### The maximum atomic spin moment, change in volume per atom, maximum gap near the Fermi level and distance to the site's neighbours of point defects in crystals that contain sodium from calculations

For 12 point defects in crystals that contain sodium, we compute the maximum atomic spin moment, change in volume per atom, maximum gap near the Fermi level and distance to the site's neighbours with PBE, using Quantum ESPRESSO, and collect the results in the table below.

```
crystal       crystal structure                                        defect  max. spin moment of an atom (μB)  change in volume (%)  max. gap near the Fermi level (eV)  mean distance to neighbours (Å)
Na5MnO4                  Pmn2_1                                       12.5% N                              2.78                 0.935                                 0.4                           1.7322
NaBr                  rock salt                     S-doped, cell of 32 atoms                              0.66                -0.575                                 3.4                           2.9611
NaBiF4                     R-3m                    Se-doped, cell of 24 atoms                              0.60                 7.215                                 3.1                           2.8356
Na2CuAgO4                   P-1                     N-doped, cell of 24 atoms                              0.58                 0.726                                 0.7                           1.9176
Na4Br3Cl                  Pm-3m                                      8.33% Te                              0.49                 2.324                                 2.8                           3.1248
KNaLi2Se2                  P4mm  25% P, +1% biaxial strain in the (001) plane                              0.41                -0.038                                 1.5                           2.6489
NaLiSi2Ge2N6                 Cm                                       8.33% C                              0.41                 1.333                                 2.1                           1.8750
NaLiNb2O6                    R3                    Hg-doped, cell of 40 atoms                              0.24                 4.242                                 2.1                           2.6349
NaS                    P6_3/mmc                     P-doped, cell of 32 atoms                              0.22                 0.640                                 0.6                           2.1585
KNaTiF6                   F-43m                    Ba-doped, cell of 36 atoms                              0.18                 0.413                                 4.9                           2.8853
NaYZnN2                    I4mm                    Sb-doped, cell of 25 atoms                              0.13                 2.282                                 0.3                           2.0426
Na2ScPCO7                P2_1/m                    Ge-doped, cell of 48 atoms                              0.07                 0.580                                 4.5                           1.7675
```

Of all the crystals here, Na5MnO4 with 12.5% N shows the largest maximum atomic spin moment, at 2.78 μB, while Ge-doped Na2ScPCO7 shows the smallest maximum atomic spin moment, at 0.07 μB. Sorting the crystals by distance to the site's neighbours does not bring the maximum atomic spin moment into any clear order.